Minimum direct gaps: results for crystals of three elements

We ran SCAN calculations in VASP for 9 crystals of three elements. The table shows the resulting minimum direct gaps. Before the calculations, the structures were relaxed with r2SCAN. Unlike the other columns, the mean atomic mass follows directly from the formula.

```
crystal   structure  minimum direct gap (eV)  mean atomic mass (u)
WMoO6        P4/mmm                     0.50                 46.97
Rb2PdBr6      Fm-3m                     0.77                 84.09
Y3Sc4N7         R3m                     1.09                 38.90
K2PtBr6       Fm-3m                     1.42                 83.63
CdSnO3         Pnma                     1.43                 55.82
LiAuBr2        R-3m                     1.57                 90.93
Zr2TiO6      I4/mmm                     1.87                 36.26
LuCuO2         R-3m                     2.98                 67.63
Sr2HfO4      I4/mmm                     4.34                 59.68
```

Knowing the minimum direct gap of a crystal here does not tell much about its mean atomic mass. K2PtBr6 and CdSnO3 have nearly the same minimum direct gap (1.42 eV and 1.43 eV). Their mean atomic mass differs clearly: 83.63 u against 55.82 u. The minimum direct gap is largest for Sr2HfO4, with 4.34 eV, and smallest for WMoO6, with 0.50 eV.